### Crystals of space group C2/m compared by band gap and effective electron mass

This table brings together 6 crystals of space group C2/m and their band gap and effective electron mass. The numbers come from LDA calculations run in FLEUR MaX-R8.1. Before these calculations, all structures were relaxed with PBEsol. We did not calculate the mean atomic mass. It is simply worked out from the chemical formula.

<table>
<tr><th>crystal</th><th>band gap (eV)</th><th>mean atomic mass (u)</th><th>electron mass (mₑ)</th></tr>
<tr><td>Mg5CdO6</td><td>2.9</td><td>27.49</td><td>0.32</td></tr>
<tr><td>Na3Li3Br2Cl4</td><td>4.6</td><td>32.62</td><td>0.37</td></tr>
<tr><td>Y2Al4GaInN8</td><td>0.7</td><td>36.40</td><td>0.21</td></tr>
<tr><td>Hf2GeSnO8</td><td>1.8</td><td>56.36</td><td>0.37</td></tr>
<tr><td>KTlO</td><td>1.1</td><td>86.49</td><td>0.38</td></tr>
<tr><td>KHgTe</td><td>0.4</td><td>122.43</td><td>0.16</td></tr>
</table>

A larger band gap mostly goes with a lower mean atomic mass in this table, although the trend is not strict. Not all crystals follow this pattern. The band gap is larger for Na3Li3Br2Cl4 (4.6 eV) than for Mg5CdO6 (2.9 eV), whereas the mean atomic mass of Na3Li3Br2Cl4 (32.62 u) is higher than that of Mg5CdO6 (27.49 u). Looking down the band gap column, the largest value belongs to Na3Li3Br2Cl4 (4.6 eV) and the smallest to KHgTe (0.4 eV).